### Calculated mean nearest-neighbour distance, density and minimum direct gap for crystals of three elements

This table covers 14 crystals of three elements. For each crystal it gives mean nearest-neighbour distance, density and minimum direct gap. The values come from r2SCAN+D3(BJ)-ATM calculations run in the unnamed code.

```
crystal	mean nearest-neighbour distance (Å)	density (g/cm³)	minimum direct gap (eV)
AlBAs2 (P3m1)	2.21	4.3	0.3
AlInAs2 (P3m1)	2.51	4.8	0.9
GaAlAs2 (P3m1)	2.44	4.5	1.3
AlAgSe2 (P6_3/mmc)	2.48	5.3	1.5
Rb2PtCl6 (Fm-3m)	2.59	4.0	2.1
AlAgS2 (P6_3/mmc)	2.36	4.3	2.2
SrTiO3 (cubic perovskite)	2.11	5.1	2.6
SrSnO3 (Pnma)	2.15	6.4	2.7
AlAgO2 (P6_3/mmc)	1.96	6.3	3.0
LaAlO3 (R-3c)	2.02	6.6	4.4
NaAlO2 (P4_12_12)	1.88	2.8	4.5
ScAlO3 (R-3c)	1.91	4.3	4.5
KAlO2 (P4_12_12)	1.99	2.8	4.7
LiAlO2 (P4_12_12)	1.80	2.7	5.6
```

Sorting by mean nearest-neighbour distance gives a rough picture of the minimum direct gap. Crystals with a larger mean nearest-neighbour distance mostly have a smaller minimum direct gap. Compare Rb2PtCl6 with AlBAs2. The mean nearest-neighbour distance is 2.59 Å for Rb2PtCl6 and 2.21 Å for AlBAs2, so it is larger for Rb2PtCl6. The minimum direct gap is 2.1 eV for Rb2PtCl6 and 0.3 eV for AlBAs2, which is larger for Rb2PtCl6.

Along the series LiAlO2 5.6 eV, NaAlO2 4.5 eV, KAlO2 4.7 eV, one element is replaced by a heavier member of its group. The minimum direct gap changes direction within the series. Averaged over the 8 crystals that contain oxygen, the minimum direct gap is 4.0 eV. Averaged over the others, it is 1.4 eV.